The density of states near the Fermi level, change in volume per atom and distance to the site's neighbours of 7 point defects in crystals that contain nitrogen were computed with SIESTA, using LDA, and are shown in the following table.

| crystal | crystal structure | defect | DOS within 0.4 eV of the Fermi level (states/eV per atom) | change in volume (%) | mean distance to neighbours (Å) |
|---|---|---|---|---|---|
| Zr2AlN | P6_3/mmc | 12.5% O | 0.378 | -0.20 | 2.263 |
| Ti4NbN5 | Immm | 20% O | 0.465 | 0.45 | 2.151 |
| HfTi5N6 | P2/m | 10% W | 0.378 | 0.57 | 2.125 |
| WN | WC type | 12.5% O, +0.8% biaxial strain in the (0001) plane | 0.486 | 1.90 | 2.299 |
| Ti3Nb2N5 | I4/mmm | 10% P | 0.436 | 5.42 | 2.217 |
| VMo3N4 | P-3m1 | 25% F, −1% biaxial strain in the (0001) plane | 0.504 | 13.09 | 2.501 |
| Hf2Ti3N5 | Immm | 20% Se | 0.512 | 18.06 | 2.677 |

As a rule, the density of states near the Fermi level is higher where the change in volume per atom is larger, though the rule is not strict. Compare HfTi5N6 with 10% W with Ti4NbN5 with 20% O. The change in volume per atom of HfTi5N6 with 10% W is larger (0.57 % against 0.45 %), while its density of states near the Fermi level is lower (0.378 states/eV per atom against 0.465 states/eV per atom), contrary to the tendency. The largest change in volume per atom in the table belongs to Hf2Ti3N5 with 20% Se, at 18.06 %. The smallest belongs to Zr2AlN with 12.5% O, at -0.20 %.